Point defects in crystals that contain arsenic: maximum shift of a host atom, defect formation energy and outward shift of the neighbours

We calculated the maximum shift of a host atom, defect formation energy and outward shift of the neighbours of 7 point defects in crystals that contain arsenic with LDA. The calculations were run in VASP. The results are in the table.

| crystal | crystal structure | defect | max. shift of a host atom (Å) | defect formation energy (eV) | mean outward shift of neighbours (Å) |
|---|---|---|---|---|---|
| AlGaIn2SbAs3 | Pm | As-on-In antisite (next to 2 As and 2 Sb), cell of 32 atoms | 0.1 | 1.2 | 0.0 |
| Al3In2As3P2 | R3m | Al-on-As antisite (next to 3 Al and 1 In), cell of 30 atoms | 0.1 | 3.3 | 0.1 |
| Ga2InAs3 | Imm2 | Ga-on-In antisite, cell of 30 atoms | 0.1 | -0.2 | -0.1 |
| KFe2As2 | I4/mmm | As vacancy, cell of 24 atoms | 0.2 | 3.1 | -0.2 |
| Al2AsP | P3m1 | Al-on-P antisite (site 1 of 2), cell of 32 atoms | 0.2 | 4.0 | 0.2 |
| GaB2AsN2 | Cm | B vacancy (2-fold site), cell of 35 atoms | 0.5 | 0.7 | 0.4 |
| Al2In2As3P | R3m | Al vacancy (next to 1 As and 3 P), cell of 31 atoms | 2.1 | 3.5 | -0.5 |

- The largest outward shift of the neighbours belongs to the B vacancy in GaB2AsN2, with 0.4 Å. The smallest outward shift of the neighbours belongs to the Al vacancy in Al2In2As3P, with -0.5 Å.
- We see no clear link between the outward shift of the neighbours and the maximum shift of a host atom here.
- We split the table into two groups. The 4 crystals that contain indium have a mean outward shift of the neighbours of -0.1 Å. The others average 0.1 Å.

The defect energies are for neutral defects. Atoms are exchanged with the pure elements.